## Calculated formation energy, density and volume per atom of crystals that contain bismuth

For 15 crystals that contain bismuth, the table gives the formation energy, density and volume per atom as PBE calculations in the unnamed plane-wave code yield them. We derive the mean atomic mass from the formula rather than from the calculations.

```
crystal            formation energy (eV/atom)  density (g/cm³)  mean atomic mass (u)  volume per atom (Å³)
AgBiO2 (C2/c)                          −0.682            8.805                 87.21                  16.4
Ba2TaBiO6 (R-3)                        −2.535            7.834                 76.06                  16.1
Ga2BiN3 (P3m1)                          0.158            7.446                 65.07                  14.5
LaTi2BiO6 (R32)                        −2.600            7.210                 53.96                  12.4
NaScBi2Sb2 (Amm2)                      −0.305            7.147                121.57                  28.2
Ga4InBi5 (R3m)                          0.016            6.849                143.86                  34.9
NaScBi2As2 (Pmm2)                      −0.392            6.683                105.96                  26.3
VBiSe2O2 (Cmmm)                        −0.906            6.560                 74.98                  19.0
TiAl2BiO6 (R32)                        −2.283            6.506                 40.68                  10.4
SnBiSbTe4 (P2)                         −0.122            6.334                137.12                  35.9
BiPSe2O2 (Cmmm)                        −0.416            6.065                 71.65                  19.6
KTi2BiO6 (Fm-3m)                       −2.319            6.042                 43.98                  12.1
TaBiP4O10 (Pc)                         −1.675            4.510                 42.11                  15.5
Al4BiSbAs2 (R3m)                       −0.215            4.455                 73.56                  27.4
KTi2BiO6 (C2/m)                        −2.410            4.372                 43.98                  16.7
```

Of all entries, SnBiSbTe4 shows the largest volume per atom (35.9 Å³), while TiAl2BiO6 shows the smallest (10.4 Å³). On the whole, the mean atomic mass grows with the volume per atom: where the volume per atom is larger, the mean atomic mass is mostly higher too. BiPSe2O2 and AgBiO2 run against this trend: BiPSe2O2 has the larger volume per atom (19.6 Å³ against 16.4 Å³), yet its mean atomic mass is lower, 71.65 u against 87.21 u. Averaged over the 3 crystals that contain antimony, the volume per atom comes to 30.5 Å³, compared with 17.8 Å³ for the rest. The calculations say nothing about whether each of these crystals can be made, and some remain purely on paper.